## Computed mean nearest-neighbour distance, effective hole mass and effective electron mass for crystals of space group P4/m

The table lists the mean nearest-neighbour distance, effective hole mass and effective electron mass of 6 crystals of space group P4/m. All values were calculated with PBEsol in GPAW 26.7.0.

| crystal | mean nearest-neighbour distance (Å) | hole mass (mₑ) | electron mass (mₑ) |
|---|---|---|---|
| HfCd2SnO6 | 2.1085 | 1.7 | 0.2 |
| Sr2ZrSnO6 | 2.1689 | 1.1 | 0.4 |
| HfSnPb2O6 | 2.1754 | 0.5 | 0.3 |
| Cs2SnPbCl6 | 2.9354 | 0.2 | 0.2 |
| Cs2SnPbBr6 | 3.0728 | 0.1 | 0.2 |
| Cs2SnPbI6 | 3.2703 | 0.1 | 0.1 |

The largest mean nearest-neighbour distance in the table belongs to Cs2SnPbI6, at 3.2703 Å. The smallest belongs to HfCd2SnO6, at 2.1085 Å. Crystals with a larger effective hole mass mostly have a smaller mean nearest-neighbour distance. The series Cs2SnPbCl6 2.9354 Å, Cs2SnPbBr6 3.0728 Å, Cs2SnPbI6 3.2703 Å replaces one element by the next one down the group. Each step raises the mean nearest-neighbour distance.